Crystals that contain lithium: formation energy, density and mean nearest-neighbour distance

The entries in the table are the formation energy, density and mean nearest-neighbour distance of 14 crystals that contain lithium, computed with MACE-MPA-0 in MACE 0.3.16. The mean atomic mass is simply obtained from the formula, whereas the other values come from the calculations.

\begin{tabular}{lrrrr}
\hline
crystal & formation energy (eV/atom) & mean atomic mass (u) & density (g/cm³) & mean nearest-neighbour distance (Å) \\
\hline
Li2O (Pn-3m) & -1.6057 & 9.96 & 1.30 & 1.836 \\
Li4H3ClO3 (P2\_1/m) & -1.7406 & 10.38 & 1.42 & 1.467 \\
Li2HCl (R-3m) & -1.0844 & 12.58 & 1.57 & 2.326 \\
Li4Zr2SiGeO10 (P-4m2) & -2.7039 & 26.16 & 3.74 & 1.853 \\
Li6S2ICl (P4/mmm) & -1.3250 & 26.81 & 2.17 & 2.518 \\
LiCu3O8 (Amm2) & -0.4200 & 27.13 & 3.95 & 1.767 \\
LiNbO3 (P4mm) & -2.5892 & 29.57 & 3.66 & 1.941 \\
Li7MnAs4 (P-42m) & -0.4952 & 33.60 & 2.90 & 2.494 \\
LiGaPtCl6 (P-31c) & -0.9552 & 53.83 & 4.22 & 2.457 \\
BaLiP (P-6m2) & -0.8922 & 58.41 & 3.74 & 2.859 \\
LiCd (R-3m) & -0.1679 & 59.67 & 5.03 & 2.997 \\
Li8Ag4BiSb3 (P-43m) & -0.4319 & 66.33 & 5.94 & 2.859 \\
LiCuRhBi (F-43m) & -0.1184 & 95.59 & 9.73 & 2.767 \\
LiIn7 (P-6m2) & -0.0452 & 101.34 & 6.49 & 3.215 \\
\hline
\end{tabular}

If the crystals are compared in pairs, the one with the higher mean atomic mass mostly has the higher formation energy too. The trend does not hold for LiNbO3 and Li2HCl. With 29.57 u, LiNbO3 has the higher mean atomic mass (against 12.58 u for Li2HCl), but its formation energy is lower: -2.5892 eV/atom against -1.0844 eV/atom. A further exception is found for Li4Zr2SiGeO10 and Li2O. The mean atomic mass of Li4Zr2SiGeO10 is higher (26.16 u against 9.96 u), yet its formation energy is lower (-2.7039 eV/atom against -1.6057 eV/atom). The 5 crystals that contain oxygen have a mean formation energy of -1.8119 eV/atom, compared with -0.6128 eV/atom for the rest. The highest formation energy in the table belongs to LiIn7 (-0.0452 eV/atom), the lowest to Li4Zr2SiGeO10 (-2.7039 eV/atom).